Calculated mean nearest-neighbour distance and density of crystals that contain copper

The following table gives calculated values for 9 crystals that contain copper. The mean nearest-neighbour distance and density were computed with MS2, and all runs were performed with GPAW 26.7.0.

| crystal | structure | mean nearest-neighbour distance (Å) | density (g/cm³) |
|---|---|---|---|
| Y2ZnCu | Heusler | 3.0308 | 5.9 |
| Cu3Au | Cu3Au type | 2.6274 | 12.5 |
| Cu2AgGe | Heusler | 2.6236 | 9.2 |
| Cu3Pt | Cu3Au type | 2.5900 | 13.0 |
| AlCu | CsCl type | 2.5598 | 5.8 |
| Al2Cu | antifluorite | 2.4844 | 4.1 |
| CuBr | wurtzite | 2.4413 | 5.3 |
| AlCoCu | I4mm | 2.4360 | 7.2 |
| CuRu2 | fluorite | 2.4186 | 10.1 |

Among all entries, the mean nearest-neighbour distance is largest for Y2ZnCu, with 3.0308 Å, and smallest for CuRu2, with 2.4186 Å. Within this set of crystals, the density gives no reliable indication of the mean nearest-neighbour distance.